Crystals of space group Imma and their volume per atom, shear modulus and bulk modulus

The table lists 8 crystals of space group Imma. For each crystal it gives the volume per atom, shear modulus and bulk modulus. All values were calculated with MACE-MPA-0 in MACE.

\begin{tabular}{lrrr}
\hline
crystal & volume per atom (Å³) & shear modulus (GPa) & bulk modulus (GPa) \\
\hline
MnFeNi5Pt & 12.00 & 100 & 204.5 \\
LuScZr2O7 & 12.74 & 80 & 163.9 \\
TiTaAl4 & 15.89 & 74 & 141.4 \\
BaLiCuO2 & 16.43 & 22 & 62.6 \\
ReSnS4 & 21.82 & 21 & 35.2 \\
Na2BiSbSe4 & 26.99 & 19 & 34.6 \\
TaNbSe5 & 28.29 & 23 & 47.9 \\
Sr3SiS & 34.43 & 8 & 28.6 \\
\hline
\end{tabular}

MnFeNi5Pt has the highest shear modulus in the table, at 100 GPa. Sr3SiS has the lowest, at 8 GPa. The bulk modulus mostly grows with the shear modulus. A few crystals may break this pattern. TaNbSe5 and BaLiCuO2 go against this tendency. TaNbSe5 has the higher shear modulus, 23 GPa against 22 GPa. Yet its bulk modulus is lower, 47.9 GPa against 62.6 GPa.